**A table of distance to the site's neighbours and density of states near the Fermi level for point defects in crystals that contain aluminium**

The distance to the site's neighbours and density of states near the Fermi level in this table came from HSE06 calculations run in the unnamed plane-wave code, one for each of the 14 point defects in crystals that contain aluminium.

| crystal | crystal structure | defect | mean distance to neighbours (Å) | DOS within 0.4 eV of the Fermi level (states/eV per atom) |
|---|---|---|---|---|
| AlP | NiAs type | 4.17% Si | 2.58 | 0.117 |
| AlNi | CsCl type | Sc-doped, cell of 32 atoms | 2.69 | 0.339 |
| Al2GaCo3 | P4/mmm | Cu-doped, cell of 24 atoms | 2.48 | 0.155 |
| AlPt3 | Cu3Au type | Pd-doped, cell of 32 atoms | 2.74 | 0.502 |
| MnAl12 | Im-3 | In-doped, cell of 26 atoms | 2.86 | 0.238 |
| Ti4AlRu5 | P4/mmm | 12.5% Hf | 2.85 | 0.193 |
| AlCo | CsCl type | Pb-doped, cell of 32 atoms | 2.53 | 0.362 |
| Nb2AlC | P6_3/mmc | 12.5% Sn | 3.00 | 0.288 |
| AlRu | CsCl type | As-doped, cell of 32 atoms | 2.74 | 0.392 |
| MnAl2Si | P6_3/mmc | Sn-doped, cell of 32 atoms | 2.74 | 0.278 |
| AlPt | P2_13 | Ir-doped, cell of 32 atoms | 2.58 | 0.241 |
| TaAlCo2 | Heusler | Sn-doped, cell of 32 atoms | 2.63 | 0.152 |
| AlCuPt2 | P4/mmm | Ag-doped, cell of 32 atoms | 2.76 | 0.172 |
| TiAlCu2 | Heusler | Ag-doped, cell of 32 atoms | 2.69 | 0.320 |

Nb2AlC with 12.5% Sn stood out with the largest distance to the site's neighbours of the set, 3.00 Å, and Cu-doped Al2GaCo3 with the smallest distance to the site's neighbours, 2.48 Å. Put side by side, distance to the site's neighbours and density of states near the Fermi level showed no clear relation for these crystals.